The table below lists the change in volume per atom and distance to the site's neighbours of 14 point defects in crystals that contain arsenic, calculated with PET-MAD-S 1.6 in UPET 0.3.1.

```
crystal      crystal structure                                                                 defect  change in volume (%)  mean distance to neighbours (Å)
Ag3AsO4                  P-43n                                             Sn-doped, cell of 32 atoms                  0.44                             1.96
GaAlAs2                     Cm                                                               12.5% Si                 -0.35                             2.42
Mg2AsI                    P3m1  Au-doped, −0.75% biaxial strain in the (0001) plane, cell of 36 atoms                 -0.25                             2.49
SrCu4As2                  R-3m                                                                  25% S                  1.57                             2.50
Ga7Sb4As3                   Cm                                                               7.14% Ge                  0.62                             2.56
Ta2Nb2AsP3                Pmm2                                                               8.33% Si                  0.38                             2.57
In2AsN                    P3m1                                                                 25% Si                  7.05                             2.59
AlGa2In2As5                R3m                                             Sn-doped, cell of 30 atoms                  0.27                             2.59
Pd2As                    P-62m                                                               11.1% Ge                 -0.41                             2.60
Nb4AsP3                     C2                                                               12.5% Hf                  1.26                             2.61
GaTlAsP                    R3m                                                                 25% Pb                  5.37                             2.70
Ga6InSb5As2                R3m                                                               5.56% Cd                  0.66                             2.74
Sn4As3                    R-3m                                             Si-doped, cell of 28 atoms                 -0.91                             2.82
Ca4In4SbAs3                R3m                                              P-doped, cell of 48 atoms                 -1.26                             2.96
```

For the crystals listed, the distance to the site's neighbours varies without any clear dependence on the change in volume per atom. Among these crystals, P-doped Ca4In4SbAs3 shows the largest distance to the site's neighbours (2.96 Å), while Sn-doped Ag3AsO4 shows the smallest (1.96 Å).